Mean nearest-neighbour distance and density of crystals of three elements

The table below lists the mean nearest-neighbour distance and density of 10 crystals of three elements. I calculate all values with LDA in SIESTA 5.4.2.

```json
[
  {"crystal": "In2AuPd2 (P3m1)", "mean nearest-neighbour distance (Å)": 2.6477, "density (g/cm³)": 11.5},
  {"crystal": "ReSeS (R3m)", "mean nearest-neighbour distance (Å)": 2.4307, "density (g/cm³)": 9.3},
  {"crystal": "Bi8PSe3 (P3m1)", "mean nearest-neighbour distance (Å)": 3.0087, "density (g/cm³)": 9.2},
  {"crystal": "WMo3Te8 (Pm)", "mean nearest-neighbour distance (Å)": 2.7351, "density (g/cm³)": 8.4},
  {"crystal": "MoTeSe (R3m)", "mean nearest-neighbour distance (Å)": 2.5940, "density (g/cm³)": 7.6},
  {"crystal": "TaPC2 (P3m1)", "mean nearest-neighbour distance (Å)": 1.9336, "density (g/cm³)": 7.6},
  {"crystal": "GeSb2Te4 (I-4m2)", "mean nearest-neighbour distance (Å)": 2.9694, "density (g/cm³)": 6.4},
  {"crystal": "Cd2TeSe (P3m1)", "mean nearest-neighbour distance (Å)": 2.6664, "density (g/cm³)": 5.9},
  {"crystal": "GaInSb2 (Cm)", "mean nearest-neighbour distance (Å)": 2.6791, "density (g/cm³)": 5.7},
  {"crystal": "CaZn3O4 (Amm2)", "mean nearest-neighbour distance (Å)": 1.9548, "density (g/cm³)": 4.8}
]
```

The density is highest for In2AuPd2, at 11.5 g/cm³, and lowest for CaZn3O4, at 4.8 g/cm³. Here the mean nearest-neighbour distance and the density seem unrelated, at least in any way the table makes clear. The density hardly separates ReSeS (9.3 g/cm³) from Bi8PSe3 (9.2 g/cm³), while the mean nearest-neighbour distance does: 2.4307 Å for ReSeS, 3.0087 Å for Bi8PSe3.